For 10 oxygen-doped crystals that contain nitrogen, the maximum gap near the Fermi level, distance to the site's neighbours and substitution energy were obtained from PBEsol calculations in Quantum ESPRESSO 7.5 and are collected in the following table.

```
crystal,crystal structure,defect,max. gap near the Fermi level (eV),mean distance to neighbours (Å),substitution energy (eV)
GaN,wurtzite,"O-doped, −0.75% biaxial strain in the (0001) plane, cell of 36 atoms",1.65,2.010,-0.580
Sc2AlN3,P-3m1,"O-doped, cell of 24 atoms",0.43,2.201,-2.699
GaAlN2,P-4m2,"O-doped, cell of 32 atoms",2.44,1.992,-0.619
GaAl3N4,P-43m,"O-doped, cell of 32 atoms",2.92,1.984,-0.588
ScInN2,R-3m,"O-doped, cell of 28 atoms",1.98,2.334,-1.759
Sr2NCl,R-3m,"O-doped, +1% biaxial strain in the (0001) plane, cell of 28 atoms",1.72,2.639,-2.933
YSc2AlN4,Cm,"O-doped, cell of 32 atoms",0.44,2.291,-2.916
Sc5AlN6,P2/m,"O-doped, cell of 24 atoms",0.22,2.241,-2.934
Ge3N4,I-43d,"O-doped, cell of 28 atoms",1.33,1.933,-0.479
BN,–,"O-doped, sheet, cell of 32 atoms",4.46,1.491,1.698
```

On the whole, crystals with a higher substitution energy are found to have a smaller distance to the site's neighbours. A deviation is observed for O-doped ScInN2 compared with O-doped Sc5AlN6. Its substitution energy is higher (-1.759 eV against -2.934 eV), but its distance to the site's neighbours (2.334 Å) is larger than that of O-doped Sc5AlN6 (2.241 Å). All defects are neutral, and their energies refer to atoms exchanged with the pure elements.